Table of band gaps for crystals of space group R3m that contain selenium

Here we give the band gaps of 7 crystals of space group R3m that contain selenium. The values come from SCAN calculations in VASP. Before these calculations, all structures had been relaxed with rev-vdW-DF2. The mean atomic mass needs no calculation. The formula fixes it.

| crystal | band gap (eV) | mean atomic mass (u) |
|---|---|---|
| Bi2Te2Se | 0.4 | 150 |
| Sb2Te2Se | 0.2 | 116 |
| WSe2 | 1.2 | 114 |
| GeSb2Te3Se | 0.3 | 111 |
| GeSb2Te2Se2 | 0.3 | 104 |
| Ga2Te2Se | 0.0 | 95 |
| MoSe2 | 1.0 | 85 |

WSe2 has the largest band gap in the table, 1.2 eV. Ga2Te2Se has the smallest, 0.0 eV. Knowing the band gap of a crystal here does not tell us much about its mean atomic mass. The mean band gap is 0.3 eV for the 3 crystals that contain antimony, and 0.7 eV for the rest.